Listed below are 16 crystals of space group P3m1, each with its longitudinal speed of sound and Debye temperature, all calculated with MACE-MPA-0 as implemented in MACE.

```
crystal     longitudinal speed of sound (km/s)  elastic Debye temperature (K)
BeHg2SeS2                                3.265                         170.79
GePb2C                                   2.975                         168.01
Al3GaIn4P8                               5.791                         359.12
Hg3Te2Se                                 2.766                         141.00
Al2InAs3                                 4.902                         286.94
Al2CuAg                                  4.597                         289.15
CdCo7O8                                  6.178                         393.69
CuAgIrRu                                 4.382                         300.49
TaCo2Cu                                  4.183                         274.48
VSi3C4                                   9.791                         815.48
TaCrWC                                   4.733                         322.77
LuBiO3                                   4.117                         202.12
Al2Ga4As5N                               4.887                         292.01
Zn5HgSe3S3                               4.235                         261.06
GaInAsN                                  4.421                         266.14
TiTa2Co8W                                5.128                         359.66
```

As a rule, though with some exceptions, the crystals with a higher Debye temperature are also those with a higher longitudinal speed of sound. CuAgIrRu departs from this tendency. Its Debye temperature is higher than that of Al2InAs3 (300.49 K against 286.94 K), yet its longitudinal speed of sound is lower (4.382 km/s against 4.902 km/s). Of the crystals in the table, 3 contain selenium. Their mean longitudinal speed of sound is 3.422 km/s, while that of the remaining crystals is 5.083 km/s.